### Longitudinal speed of sound and elastic constant C33 for a set of crystals of space group P4/mmm

For 17 crystals of space group P4/mmm, the longitudinal speed of sound and elastic constant C33 were calculated in CP2K 2026.2 at the PBE level and are listed below.

```
crystal    longitudinal speed of sound (km/s)  C33 (GPa)
TiTaC2                                  7.718        653
HfNbC2                                  7.228        600
WMo3                                    6.016        487
HfRu2Ge                                 4.929        362
HfGeN2                                  5.573        361
YScN2                                   8.291        345
PdRu                                    5.721        326
TiNbRu2                                 6.026        310
Nb3W                                    4.785        287
ZrTiPb2O6                               5.926        281
NbTeF2                                  5.246        236
AgPt                                    3.764        192
GaCd2Ni3                                4.400        143
CaZrSeO2                                6.449        139
LaPt2Sn                                 3.311        137
CdSnSeS                                 4.017        121
Sr2AsH                                  4.252         87
```

The highest longitudinal speed of sound in the table belongs to YScN2 (8.291 km/s), the lowest to LaPt2Sn (3.311 km/s). Elastic constant C33 and longitudinal speed of sound tend to rise together here, with some exceptions. Compare HfRu2Ge with CaZrSeO2. The elastic constant C33 of HfRu2Ge is higher (362 GPa against 139 GPa), yet its longitudinal speed of sound (4.929 km/s) is lower than that of CaZrSeO2 (6.449 km/s). Similar elastic constant C33 does not guarantee similar longitudinal speed of sound: CaZrSeO2 (139 GPa, 6.449 km/s) and LaPt2Sn (137 GPa, 3.311 km/s) are a case in point. Splitting the table, the 3 crystals that contain titanium average 6.557 km/s in longitudinal speed of sound, while the remaining ones average 5.284 km/s.